Crystals that contain tin: calculated volume per atom and density

The entries of the following table give the volume per atom and density of 9 crystals that contain tin, as computed with vdW-DF3-opt2 in Quantum ESPRESSO 7.5. The mean atomic mass given in the table is not a calculated result but follows directly from the chemical formula.

<table>
<tr><th>crystal</th><th>structure</th><th>volume per atom (Å³)</th><th>density (g/cm³)</th><th>mean atomic mass (u)</th></tr>
<tr><td>MgCu2SnS4</td><td>I-42m</td><td>20.695</td><td>4.00</td><td>50</td></tr>
<tr><td>MgCu2SnS4</td><td>I-4</td><td>20.682</td><td>4.00</td><td>50</td></tr>
<tr><td>Cu2ZnSnS4</td><td>I-42m</td><td>19.932</td><td>4.58</td><td>55</td></tr>
<tr><td>CdCu2SnS4</td><td>I-42m</td><td>21.239</td><td>4.75</td><td>61</td></tr>
<tr><td>CaSnSe2</td><td>P4/mmm</td><td>26.382</td><td>4.98</td><td>79</td></tr>
<tr><td>ZnSn3O4</td><td>Amm2</td><td>17.731</td><td>5.68</td><td>61</td></tr>
<tr><td>SnTeSe</td><td>P1</td><td>28.045</td><td>6.42</td><td>108</td></tr>
<tr><td>CdAu2SnS4</td><td>I-42m</td><td>24.251</td><td>6.45</td><td>94</td></tr>
<tr><td>AgSn4</td><td>Ccce</td><td>25.691</td><td>7.53</td><td>117</td></tr>
</table>

Taking the 4 crystals that contain copper as one group, their mean density comes to 4.33 g/cm³, against 6.21 g/cm³ for all other crystals in the table. In these crystals, a higher mean atomic mass generally goes along with a higher density.

Comparing CaSnSe2 with ZnSn3O4 shows a departure from the tendency: CaSnSe2 has the higher mean atomic mass (79 u versus 61 u) but the lower density (4.98 g/cm³ versus 5.68 g/cm³). Density is the mean atomic mass divided by the volume per atom. For CaSnSe2 the mean atomic mass is higher than for ZnSn3O4, but the volume per atom is larger still in proportion, 26.382 Å³ against 17.731 Å³. This is why CaSnSe2 is the less dense crystal.